Calculated densities of states near the Fermi level for crystals of three elements

Calculations with PBE in SIESTA provide the densities of states near the Fermi level of the 8 crystals of three elements compiled below. The mean atomic mass is not a result of the calculations but follows directly from the chemical formula.

```
crystal       structure  DOS within 0.2 eV of the Fermi level (states/eV per atom)  mean atomic mass (u)
Li2LaCd         Heusler                                                        1.1                 66.30
BeCo2O3            Imm2                                                        0.8                 29.15
Cu2AgRh            P3m1                                                        0.8                 84.47
Ta3Nb3Si4          Amm2                                                        0.6                 93.39
VNiSi4             R-3m                                                        0.6                 37.00
YHF        half-Heusler                                                        0.4                 36.30
MnAl2Cu          P4/mmm                                                        0.4                 43.11
NiIr2Si6           Immm                                                        0.3                 67.96
```

Sorting the crystals by density of states near the Fermi level does not produce any clear ordering in mean atomic mass.